## Screening of crystals of space group Cm that contain phosphorus: band gaps

The table below lists the band gaps of 9 crystals of space group Cm that contain phosphorus, calculated with revPBE in GPAW 26.7.0. Structural relaxation was carried out beforehand with a different method, PBEsol. The mean atomic mass requires no calculation of the kind reported here, since it is fixed by the chemical formula.

\begin{tabular}{lrr}
\hline
crystal & band gap (eV) & mean atomic mass (u) \\
\hline
AlGa3AsP3 & 1.52 & 50 \\
Ga5AsP4 & 1.41 & 55 \\
Al4In8SbAsP10 & 0.82 & 64 \\
In7As3P4 & 0.29 & 82 \\
AlGa2InP4 & 1.41 & 51 \\
AlGa3As2P2 & 1.41 & 56 \\
NbWAsP3 & 0.00 & 74 \\
Ga7As3P4 & 1.37 & 60 \\
GaInAsP & 0.53 & 73 \\
\hline
\end{tabular}

AlGa3AsP3 shows the largest band gap in the set, 1.52 eV, while the smallest band gap, 0.00 eV, is found for NbWAsP3. An inverse relation between mean atomic mass and band gap is apparent. Crystals whose mean atomic mass is higher generally have a smaller band gap, though not in every case. One departure from the trend concerns In7As3P4 and NbWAsP3. With 82 u against 74 u, In7As3P4 has the higher mean atomic mass, but its band gap (0.29 eV) is larger than that of NbWAsP3 (0.00 eV).

Band gaps calculated with revPBE are usually smaller than measured ones.